We computed the density and volume per atom of 11 crystals that contain bismuth at the GFN1-xTB level in tblite, and the table gathers the values. The mean atomic mass listed alongside is simply derived from each formula.

| crystal | density (g/cm³) | volume per atom (Å³) | mean atomic mass (u) |
|---|---|---|---|
| B4BiAsP2 (Pmm2) | 5.82 | 13.9 | 48.64 |
| Ga3BiN4 (Pm) | 6.84 | 14.4 | 59.27 |
| Al6GaBiAs6 (R3m) | 4.42 | 23.9 | 63.58 |
| Al4GaBiAs4 (R3m) | 4.63 | 24.6 | 68.63 |
| Al3Ga2BiAs4 (R3m) | 4.82 | 25.1 | 72.91 |
| Al4In2BiAs4P (P3m1) | 4.89 | 24.8 | 73.10 |
| Al2Ga3BiAs4 (R3m) | 5.00 | 25.6 | 77.18 |
| Ga4BiAs3 (P-4m2) | 5.45 | 27.1 | 89.08 |
| In4BiP3 (P-43m) | 5.27 | 30.0 | 95.15 |
| Bi2Se3 (Pnma) | 8.65 | 25.2 | 130.97 |
| BiTe (zinc blende) | 6.14 | 45.5 | 168.29 |

Broadly, where the mean atomic mass is higher, the volume per atom is larger too. Bi2Se3 and Ga4BiAs3 run against this pattern. Bi2Se3 has the higher mean atomic mass (130.97 u vs. 89.08 u), and still its volume per atom, 25.2 Å³, is smaller than the 27.1 Å³ found for Ga4BiAs3. The volume per atom is largest for BiTe (45.5 Å³) and smallest for B4BiAsP2 (13.9 Å³).